**Crystals of space group I4/mmm: calculated mean nearest-neighbour distance, elastic constant C11 and Young's modulus**

The table gives the mean nearest-neighbour distance, elastic constant C11 and Young's modulus of 10 crystals of space group I4/mmm, all of which I computed at the SevenNet-l3i5 level using SevenNet.

```
crystal      mean nearest-neighbour distance (Å)  C11 (GPa)  Young's modulus (GPa)
TaNb2C3                                     2.24      513.8                 415.54
AgRe4                                       2.71      395.1                 172.37
PtRhIr2                                     2.75      375.6                 263.75
Fe2Ni                                       2.51      261.1                 166.21
NbGe2                                       2.80      231.8                 202.01
NaLi4F5                                     2.01      103.9                  88.42
BaRuBi2                                     3.09       83.6                  41.24
Mg2Al5                                      2.88       70.0                  29.27
Na4MnTe2Cl2                                 2.77       50.2                  25.02
Cs2RbCl3                                    3.42       14.0                   9.58
```

In general, the Young's modulus is higher where the elastic constant C11 is higher, although the trend is not strict. An exception: AgRe4 has a higher elastic constant C11 than PtRhIr2 (395.1 GPa against 375.6 GPa), yet its Young's modulus of 172.37 GPa is lower than the 263.75 GPa of PtRhIr2.